Below you will find 6 crystals of three elements, each with its elastic constant C33, volume per atom, density and band gap. These numbers were calculated, not measured: the method is PBEsol+U, and the program is the unnamed code.

```
crystal,structure,C33 (GPa),volume per atom (Å³),density (g/cm³),band gap (eV)
Zn2TeSe,P3m1,108.73,25.27,5.541,0.5
MgZnSe2,P3m1,95.13,24.31,4.229,1.6
ScAuO2,R-3m,385.04,13.54,8.399,1.8
ScAgO2,R-3m,356.63,13.52,5.673,2.2
SrCeO3,P3m1,125.93,15.07,6.078,2.3
CuScO2,R-3m,378.27,12.61,4.626,3.1
```

The highest elastic constant C33 belongs to ScAuO2 (385.04 GPa), and the lowest to MgZnSe2 (95.13 GPa). Crystals with a higher elastic constant C33 mostly have a smaller volume per atom. The trend is not followed by Zn2TeSe and MgZnSe2. The elastic constant C33 of Zn2TeSe is higher (108.73 GPa, against 95.13 GPa for MgZnSe2), while the volume per atom of Zn2TeSe, at 25.27 Å³, is larger than the 24.31 Å³ of MgZnSe2. We can split the table into two groups: 3 crystals that contain scandium, with a mean elastic constant C33 of 373.31 GPa, and the rest, with a mean of 109.93 GPa.